Longitudinal speed of sound and band gap of crystals that contain oxygen

For 8 crystals that contain oxygen, the longitudinal speed of sound and band gap were calculated with PBEsol using the unnamed code. The values are given below.

| crystal | structure | longitudinal speed of sound (km/s) | band gap (eV) |
|---|---|---|---|
| Li3Ag5O4 | C2/m | 3.4 | 0.820 |
| ZrGe3O8 | Cmmm | 7.9 | 1.857 |
| Ba8As4H2O | I4/mmm | 3.5 | 0.562 |
| MgCr2O4 | I4_1/amd | 7.6 | 1.377 |
| Ba2VInO6 | P4/mmm | 6.1 | 0.000 |
| Y2TaP3O | Immm | 5.7 | 0.000 |
| TiVO4 | I-4m2 | 7.7 | 0.000 |
| MgZn3Cd2O6 | Cm | 5.3 | 0.488 |

In this set of crystals, band gap and longitudinal speed of sound do not appear to be related in any clear way.